### Table of maximum atomic spin moment, volume per atom and formation energy for crystals of space group I4/mmm

Here we collect 7 crystals of space group I4/mmm. For each, the maximum atomic spin moment, volume per atom and formation energy were calculated with PBE+U, using VASP 6.6.1.

| crystal | max. spin moment of an atom (μB) | volume per atom (Å³) | formation energy (eV/atom) |
|---|---|---|---|
| Li2V2CdO7 | 0.00 | 10.50 | -2.12 |
| Na2La2V3O10 | 1.01 | 12.46 | -2.88 |
| Ba2TaVO6 | 1.84 | 13.70 | -3.27 |
| CaV2F8 | 1.93 | 12.37 | -3.39 |
| Sr5Mn2CrO10 | 3.58 | 13.90 | -2.58 |
| Ba2FeReO6 | 3.73 | 13.82 | -2.56 |
| Ba2FeWO6 | 3.74 | 14.12 | -2.68 |

For the volume per atom, the two extremes are Ba2FeWO6, at 14.12 Å³, and Li2V2CdO7, at 10.50 Å³. Crystals with a larger volume per atom mostly have a larger maximum atomic spin moment as well, although this is a tendency rather than a strict rule. Compare Na2La2V3O10 with CaV2F8. Although the volume per atom of Na2La2V3O10 (12.46 Å³) is larger than that of CaV2F8 (12.37 Å³), the maximum atomic spin moment of Na2La2V3O10 (1.01 μB) is smaller than that of CaV2F8 (1.93 μB). For the 4 crystals that contain vanadium, the mean volume per atom comes to 12.26 Å³. The remaining crystals average 13.95 Å³.